### Calculated mean nearest-neighbour distance and surface energy of films with (110) faces

The table below covers 16 films with (110) faces. For each one it gives the mean nearest-neighbour distance and surface energy as I computed them with MEAM in LAMMPS 22 Jul 2025.

```
crystal	crystal structure	film	mean nearest-neighbour distance (Å)	surface energy (J/m²)
AlN(110)	zinc blende	4.6 Å	1.87	1.8
Fe2CoNi(110)	P4/mmm	6.1 Å	2.43	2.1
AlCo(110)	CsCl type	18.1 Å	2.44	1.8
NiCu(110)	C2/m	9.6 Å	2.46	1.8
AlFe(110)	CsCl type	10.2 Å	2.49	1.7
AlNi(110)	CsCl type	4.1 Å	2.49	1.6
CuPt(110)	P4mm	3.9 Å	2.52	1.8
Al4Ni(110)	I4/m	4.3 Å	2.60	1.2
CoPt(110)	P4/mmm	9.4 Å	2.61	2.4
FePd(110)	P4/mmm	9.6 Å	2.63	2.1
W(110)	bcc	4.5 Å	2.64	3.3
Pd(110)	fcc	9.6 Å	2.67	1.7
Nb(110)	bcc	7.0 Å	2.74	2.3
Ti(110)	fcc	17.2 Å	2.86	2.3
Li(110)	fcc	6.1 Å	2.93	0.4
LiMg(110)	CsCl type	4.8 Å	3.05	0.5
```

I get the highest surface energy for W(110), 3.3 J/m², and the lowest surface energy for Li(110), 0.4 J/m². As far as I can tell, the mean nearest-neighbour distance doesn't follow the surface energy here, in either direction.